**Films that contain sodium and their calculated ionisation energy, electron affinity and band gap**

Listed here are 9 films that contain sodium with their ionisation energy, electron affinity and band gap, calculated at the HSEsol level using VASP. Before these calculations, I relaxed the crystal structures with PBE.

```json
[
  {"crystal": "CsNaF2(11-20)", "crystal structure": "R-3m", "film": "3.8 Å", "ionisation energy (eV)": 7.2, "electron affinity (eV)": 0.899, "band gap (eV)": 6.31},
  {"crystal": "NaYbS2(11-20)", "crystal structure": "R-3m", "film": "7.8 Å", "ionisation energy (eV)": 5.8, "electron affinity (eV)": 2.283, "band gap (eV)": 3.54},
  {"crystal": "NaAuTe(11-20)", "crystal structure": "P6_3/mmc", "film": "9.4 Å", "ionisation energy (eV)": 5.8, "electron affinity (eV)": 3.055, "band gap (eV)": 2.77},
  {"crystal": "NaLaO2(110)", "crystal structure": "I4_1/amd", "film": "5.1 Å", "ionisation energy (eV)": 3.9, "electron affinity (eV)": 1.623, "band gap (eV)": 2.30},
  {"crystal": "NaAgO(110)", "crystal structure": "half-Heusler", "film": "6.0 Å", "ionisation energy (eV)": 4.5, "electron affinity (eV)": 3.158, "band gap (eV)": 1.38},
  {"crystal": "NaCrSe2(11-20)", "crystal structure": "R-3m", "film": "7.6 Å", "ionisation energy (eV)": 5.1, "electron affinity (eV)": 4.111, "band gap (eV)": 0.99},
  {"crystal": "Na2MgZnSb2(100)", "crystal structure": "–", "film": "9 Å, Mg at the surface", "ionisation energy (eV)": 3.9, "electron affinity (eV)": 2.982, "band gap (eV)": 0.87},
  {"crystal": "Na2ZnSnSb2(100)", "crystal structure": "–", "film": "9 Å, Sn at the surface", "ionisation energy (eV)": 4.1, "electron affinity (eV)": 3.283, "band gap (eV)": 0.77},
  {"crystal": "Na2ZnHgSb2(100)", "crystal structure": "–", "film": "9 Å, Hg at the surface", "ionisation energy (eV)": 3.7, "electron affinity (eV)": 3.468, "band gap (eV)": 0.23}
]
```

Where one crystal has a larger band gap than another, its ionisation energy is in most cases higher too. Compared with NaCrSe2(11-20), NaLaO2(110) has a larger band gap, 2.30 eV against 0.99 eV. Its ionisation energy, however, is lower: 3.9 eV for NaLaO2(110) and 5.1 eV for NaCrSe2(11-20).